**Films with (110) faces that contain nickel: density of states near the Fermi level and work function**

The following table holds 11 films with (110) faces that contain nickel. For each of them the density of states near the Fermi level and work function were calculated with PBEsol, and the program used was VASP. The atomic positions and cell shapes come from an earlier relaxation with PBE.

| crystal | crystal structure | film | DOS within 0.2 eV of the Fermi level (states/eV per atom) | work function (eV) |
|---|---|---|---|---|
| NiCuRu(110) | I4mm | 9.1 Å | 1.5 | 4.820 |
| NiMo(110) | P4/nmm | 11.1 Å | 1.3 | 4.956 |
| Fe3Ni2(110) | I4/mmm | 7.1 Å | 1.1 | 4.590 |
| Al2CoNi(110) | Pmm2 | 8.7 Å | 0.9 | 4.620 |
| MnNi2Ge(110) | Heusler | 8.2 Å | 0.7 | 4.631 |
| CoNiSiGe(110) | Pmm2 | 9.0 Å | 0.6 | 4.846 |
| AlNi(110) | CsCl type | 8.2 Å | 0.5 | 4.861 |
| NiPdSi(110) | half-Heusler | 9.8 Å | 0.5 | 4.951 |
| ZnNi(110) | P4/mmm | 9.6 Å | 0.4 | 4.563 |
| Al2NiCu(110) | P4/mmm | 4.1 Å | 0.4 | 4.767 |
| CoNi2CuSi4(110) | – | 9 Å, Cu at the surface | 0.3 | 4.726 |

- In this table, the density of states near the Fermi level and the work function show no clear relation to each other.
- The mean density of states near the Fermi level is 0.5 states/eV per atom for the 3 crystals that contain silicon and 0.8 states/eV per atom for all the others.
- The density of states near the Fermi level is highest for NiCuRu(110), at 1.5 states/eV per atom, and lowest for CoNi2CuSi4(110), at 0.3 states/eV per atom.